optB88-vdW calculations in CP2K give the density and density of states near the Fermi level of the 17 crystals of three elements listed here.

```
crystal,density (g/cm³),DOS within 0.2 eV of the Fermi level (states/eV per atom)
TaNb2N3 (Amm2),10.3,0.09
Al6CuRu2 (C2/m),5.5,0.21
TaNbP2 (Pmm2),8.6,0.24
Hf2Si3C5 (R3m),6.6,0.26
HfTa2C3 (Immm),13.9,0.28
TaNbN2 (P-3m1),11.4,0.28
SrAg2Ge2 (I4/mmm),6.6,0.32
Hf2SnC (P6_3/mmc),11.5,0.36
HfTi2N3 (P-3m1),8.5,0.36
LiPdSi2 (Cmcm),4.2,0.41
TiMo2Se6 (P-3m1),6.1,0.44
Nb2CN (P4/mmm),7.8,0.46
ZrMoS4 (P2/m),4.4,0.66
BaNi2As2 (C2/m),6.5,0.71
TiAlPt2 (P4/mmm),12.8,0.75
PdMoTe4 (P2/m),7.2,0.78
NiCuRu (Imm2),9.9,1.57
```

NiCuRu has the highest density of states near the Fermi level, 1.57 states/eV per atom, and TaNb2N3 the lowest, 0.09 states/eV per atom. The density does not follow the density of states near the Fermi level in any clear way here. The mean density of states near the Fermi level is 0.22 states/eV per atom among the 4 crystals that contain tantalum and 0.56 states/eV per atom among the rest.